Calculations with PBEsol, carried out in VASP, provide the refractive index and band gap of the 10 crystals that contain lutetium listed below. Unlike the other columns, the mean atomic mass derives from the chemical formula alone.

| crystal | structure | mean atomic mass (u) | long-wavelength refractive index | band gap (eV) |
|---|---|---|---|---|
| Lu3YO6 | R3 | 71.0 | 2.0 | 3.73 |
| KLuTe2 | R-3m | 117.3 | 2.7 | 1.14 |
| LuAl3N4 | P3m1 | 39.0 | 2.3 | 2.75 |
| LaLuO3 | Imma | 72.4 | 2.2 | 3.58 |
| LuTaO4 | Pc | 70.0 | 2.2 | 3.52 |
| Ba2LuTaO6 | Fm-3m | 72.7 | 2.2 | 3.35 |
| LuF3 | P-3m1 | 58.0 | 1.6 | 6.50 |
| Lu2InN3 | P-3m1 | 84.5 | 3.1 | 1.06 |
| LuTaO4 | C2/c | 70.0 | 2.2 | 3.89 |
| LuNbO4 | P2/c | 55.3 | 2.3 | 3.34 |

A tendency is apparent: where the band gap is larger, the refractive index is usually lower. One exception is LuTaO4 (C2/c), compared with Lu3YO6. Although the band gap of LuTaO4 (C2/c) is larger (3.89 eV against 3.73 eV), its refractive index (2.2) is higher than that of Lu3YO6 (2.0). At 6.50 eV, the band gap of LuF3 is the largest in this set. That of Lu2InN3, at 1.06 eV, is the smallest.